Using UPET 0.3.1, the mean nearest-neighbour distance and density of 10 crystals that contain sulfur were calculated with PET-MAD-S 1.6+D3(BJ). The results are set out in the table below. Note the difference in kind: the mean atomic mass comes from the formula, not from the calculations.

| crystal | structure | mean nearest-neighbour distance (Å) | density (g/cm³) | mean atomic mass (u) |
|---|---|---|---|---|
| Hf3Se2S4 | P-3m1 | 2.569 | 6.51 | 91.29 |
| Cd3HgS4 | Pm | 2.533 | 5.49 | 83.26 |
| GaInCu2S4 | I-42m | 2.311 | 4.68 | 54.98 |
| ZrSnS4 | P2/m | 2.564 | 4.07 | 56.36 |
| Cs2HgS2 | Pbam | 2.811 | 4.84 | 106.11 |
| NaBiS2 | P4/mmm | 2.746 | 5.49 | 74.02 |
| In8Te3Se3S2 | Pm | 2.643 | 5.41 | 100.15 |
| AlGa2InS6 | Cm | 2.298 | 3.83 | 47.36 |
| Y4As2S3 | P-6m2 | 2.739 | 4.38 | 66.85 |
| Na4ZnCdS4 | I222 | 2.532 | 3.05 | 39.80 |

As a rule, though not always, the crystals whose mean atomic mass is higher are also those whose mean nearest-neighbour distance is larger. The tendency has exceptions. One is Hf3Se2S4, which has a higher mean atomic mass than NaBiS2 (91.29 u against 74.02 u) but a mean nearest-neighbour distance of 2.569 Å, smaller than the 2.746 Å of NaBiS2. The largest mean nearest-neighbour distance in the table belongs to Cs2HgS2, at 2.811 Å, and the smallest to AlGa2InS6, at 2.298 Å.